Below you will find 7 crystals of space group P3m1 that contain tellurium, together with their lattice parameter a, density and formation energy. These numbers were calculated using VASP and rev-vdW-DF2. The mean atomic mass is included for comparison. It follows from the formula rather than from the calculations.

| crystal | a (Å) | density (g/cm³) | formation energy (eV/atom) | mean atomic mass (u) |
|---|---|---|---|---|
| Zr2HfVTe8 | 3.877 | 6.97 | -0.716 | 119.4 |
| Mo2Te2SeS | 3.383 | 7.04 | -0.518 | 93.0 |
| V2W2Te5Se3 | 3.465 | 7.97 | -0.331 | 112.0 |
| ZnSnPbTe3 | 4.373 | 7.08 | -0.268 | 129.0 |
| Pt2MoTe3Se3 | 3.807 | 8.77 | -0.257 | 122.9 |
| HgPbSb2Te5 | 4.414 | 7.44 | -0.150 | 143.3 |
| AlSb2AsTe5 | 4.248 | 6.14 | -0.091 | 109.3 |

The mean atomic mass and the lattice parameter a tend to rise together in this table, although not without exception. Not every pair follows this. The lattice parameter a of Pt2MoTe3Se3 (3.807 Å) is smaller than that of AlSb2AsTe5 (4.248 Å), even though Pt2MoTe3Se3 has a higher mean atomic mass, 122.9 u against 109.3 u.